Films with (10-10) faces: ionisation energy, electron affinity and minimum direct gap

Here we look at 17 films with (10-10) faces. For each one, PBE calculations in GPAW 26.7.0 gave the ionisation energy, electron affinity and minimum direct gap shown in the table.

```
crystal          crystal structure                     film  ionisation energy (eV)  electron affinity (eV)  minimum direct gap (eV)
BN(10-10)                 wurtzite                   13.3 Å                     6.5                     2.6                      4.7
AlN(10-10)                wurtzite                   10.9 Å                     5.6                     3.0                      2.7
SiC(10-10)                  P6_3mc         10.7 Å, H-capped                     5.0                     2.4                      2.6
C(10-10)                  P6_3/mmc          4.4 Å, H-capped                     3.6                     1.0                      2.5
AlGa5N6(10-10)                P31m                    9.6 Å                     5.9                     4.0                      1.9
Zn3Se2S(10-10)              P6_3mc                    6.9 Å                     5.7                     3.8                      1.9
Cd6Te5Se(10-10)               P31m                    6.9 Å                     5.6                     3.9                      1.7
ZnTe(10-10)                      –  11 Å, Te at the surface                     5.2                     3.7                      1.6
Cd2SeS(10-10)                    –    8 Å, S at the surface                     6.0                     4.5                      1.5
AlSb(10-10)               wurtzite                    7.6 Å                     4.9                     3.8                      1.2
AlAuO2(10-10)             P6_3/mmc                   12.7 Å                     4.9                     4.6                      1.1
GaSb(10-10)               wurtzite                   11.4 Å                     4.5                     4.1                      0.6
SiGe3(10-10)                P6_3mc         13.9 Å, H-capped                     4.4                     3.7                      0.6
TiSiC2(10-10)               P6_3mc                   14.0 Å                     4.8                     4.3                      0.5
BaLiBi(10-10)                P-62m                   14.5 Å                     2.6                     2.2                      0.5
Si3Sn(10-10)                 P-3m1         10.5 Å, H-capped                     4.3                     3.9                      0.4
GaAlN2(10-10)                 R-3m                    4.3 Å                     4.0                     3.7                      0.3
```

BN(10-10) has the largest minimum direct gap, 4.7 eV, and GaAlN2(10-10) the smallest, 0.3 eV. Crystals with a higher ionisation energy mostly have a larger minimum direct gap as well. C(10-10) and AlAuO2(10-10) break the rule: AlAuO2(10-10) has a higher ionisation energy (4.9 eV against 3.6 eV) and still a smaller minimum direct gap (1.1 eV against 2.5 eV).